Crystals that contain platinum and their calculated density and density of states near the Fermi level

For 17 crystals that contain platinum the table gives density and density of states near the Fermi level. The numbers were calculated with PBEsol, run in VASP 6.6.1.

| crystal | structure | density (g/cm³) | DOS within 0.2 eV of the Fermi level (states/eV per atom) |
|---|---|---|---|
| Al2Pt | CdI2 type | 9.0 | 0.343 |
| TiAlPt4 | F-43m | 14.6 | 0.729 |
| NiPtW2 | Pmmm | 18.3 | 0.798 |
| LiCdPtSn | F-43m | 10.4 | 0.256 |
| PdPtSi | I-4m2 | 12.0 | 0.426 |
| NiPt7 | P2/m | 20.3 | 1.696 |
| PtSn2 | Pnnm | 10.5 | 0.467 |
| MnGaNiPt | F-43m | 11.9 | 0.617 |
| ScGaPt2 | Heusler | 13.2 | 0.443 |
| TiPt | Pmma | 13.4 | 0.985 |
| V3Pt4 | I4/mmm | 15.4 | 1.032 |
| TiPt3 | Cu3Au type | 17.7 | 0.424 |
| Co2PdPtO4 | C2/m | 10.0 | 0.192 |
| MnAgPtSn | F-43m | 11.9 | 0.377 |
| Al2CuPt | P-6m2 | 9.1 | 0.341 |
| LiPtGe2 | Pnnm | 9.2 | 0.326 |
| TaPtIrW | Pmm2 | 20.4 | 0.655 |

Looking at density, the range runs from 9.0 g/cm³ for Al2Pt up to 20.4 g/cm³ for TaPtIrW. As the density goes up, the density of states near the Fermi level mostly goes up with it. Compare TiPt3 and MnGaNiPt. The density of TiPt3 is higher (17.7 g/cm³ against 11.9 g/cm³), but its density of states near the Fermi level is lower (0.424 states/eV per atom against 0.617 states/eV per atom). Compare NiPt7 and TaPtIrW: the density is almost equal (20.3 g/cm³ against 20.4 g/cm³), the density of states near the Fermi level is not (1.696 states/eV per atom against 0.655 states/eV per atom). For the 3 crystals that contain nickel, the mean density comes to 16.8 g/cm³. The others average 12.6 g/cm³.